## Table of effective electron mass and static permittivity for crystals of space group R-3m

This log entry collects the effective electron mass and static permittivity of 14 crystals of space group R-3m, calculated at the PBE level in the unnamed code.

| crystal | electron mass (mₑ) | static relative permittivity |
|---|---|---|
| Y2ScGaN4 | 0.33 | 64.69 |
| Y2ScInN4 | 0.41 | 58.71 |
| Sc4GaN5 | 0.32 | 55.15 |
| Sc4InN5 | 0.39 | 54.01 |
| Y2ScAlN4 | 0.26 | 52.91 |
| Sc3In2N5 | 0.62 | 50.57 |
| Y3In2N5 | 0.50 | 45.14 |
| SiGe3Sn2N8 | 0.15 | 16.86 |
| LuYSe2F2 | 0.52 | 16.77 |
| Si3Ge3N8 | 0.33 | 15.42 |
| Mg2AlIn3S8 | 0.39 | 12.40 |
| B6As | 0.25 | 8.09 |
| B6P | 0.38 | 7.82 |
| Cs2BrCl | 0.40 | 6.36 |

Sc3In2N5 has the largest effective electron mass of the set, 0.62 mₑ, while the smallest effective electron mass is that of SiGe3Sn2N8, 0.15 mₑ. Across these crystals, effective electron mass and static permittivity do not follow each other in any evident way. Those that contain indium, 5 in number, average an effective electron mass of 0.46 mₑ. For the other crystals the mean is 0.33 mₑ. Each step down the group increases the effective electron mass, as the series Y2ScAlN4 0.26 mₑ, Y2ScGaN4 0.33 mₑ, Y2ScInN4 0.41 mₑ shows.